The 9 bismuth-doped crystals in the table below were calculated with SevenNet-l3i5 in SevenNet, and for each we give the change in volume per atom, substitution energy and distance to the site's neighbours.

| crystal | crystal structure | defect | change in volume (%) | substitution energy (eV) | mean distance to neighbours (Å) |
|---|---|---|---|---|---|
| TaNb2C3 | P2/m | Bi-doped, cell of 24 atoms | 3.6 | 7.64 | 2.3734 |
| SnPb2Se3 | P-3m1 | Bi-doped, cell of 24 atoms | 0.6 | 0.40 | 3.0208 |
| LaZnPO | P4/nmm | Bi-doped, −2.4% biaxial strain in the (001) plane, cell of 32 atoms | 3.2 | 3.38 | 2.8046 |
| NbC | rock salt | Bi-doped, cell of 32 atoms | 2.1 | 7.23 | 2.3233 |
| Nb3Sn | Pm-3n | Bi-doped, cell of 32 atoms | 0.4 | 0.91 | 3.0179 |
| SiGe | P2_1/m | Bi-doped, −1.2% biaxial strain in the (001) plane, cell of 32 atoms | 1.5 | 1.12 | 2.6951 |
| SrMg2FeH8 | P-3m1 | Bi-doped, cell of 36 atoms | 4.9 | 2.26 | 2.2122 |
| Hf3N4 | I-43d | Bi-doped, cell of 28 atoms | 3.6 | 7.04 | 2.4624 |
| Ge | Pm-3m | Bi-doped, cell of 32 atoms | 3.4 | 0.48 | 2.9140 |

Of all the entries, Bi-doped SrMg2FeH8 reaches the largest change in volume per atom (4.9 %), while Bi-doped Nb3Sn has the smallest change in volume per atom (0.4 %). Crystals with a larger change in volume per atom mostly show a smaller distance to the site's neighbours, although not every pair need follow this. The trend does not hold for Bi-doped Hf3N4 and Bi-doped NbC. Although the change in volume per atom of Bi-doped Hf3N4 is larger (3.6 % versus 2.1 %), its distance to the site's neighbours (2.4624 Å) is larger than that of Bi-doped NbC (2.3233 Å). Defect energies are for neutral defects, with atoms exchanged with the pure elements.